Calculated maximum gap near the Fermi level and maximum atomic spin moment of point defects in crystals that contain zinc

Below are maximum gap near the Fermi level and maximum atomic spin moment of 6 point defects in crystals that contain zinc, all computed with HSE06 using the unnamed code. Relaxation of the structures was done earlier with r2SCAN.

```
crystal    crystal structure                      defect  max. gap near the Fermi level (eV)  max. spin moment of an atom (μB)
Mg2ZnO3                 P2/m  Li-doped, cell of 48 atoms                               4.511                               0.1
Cu2ZnSnS4                I-4  Mo-doped, cell of 40 atoms                               1.472                               1.4
ZnS              zinc blende   B-doped, cell of 54 atoms                               2.887                               0.1
Zn4SeS3                P-43m  Ga-doped, cell of 32 atoms                               1.996                               0.2
ZnSnO3                   R3c  Al-doped, cell of 40 atoms                               2.913                               0.1
InGaZnO4                 R3m   N-doped, cell of 28 atoms                               1.836                               0.6
```

Crystals whose maximum atomic spin moment is larger tend to have a smaller maximum gap near the Fermi level. For the 3 entries that contain sulfur, the mean maximum gap near the Fermi level comes to 2.118 eV, compared with 3.087 eV for the rest.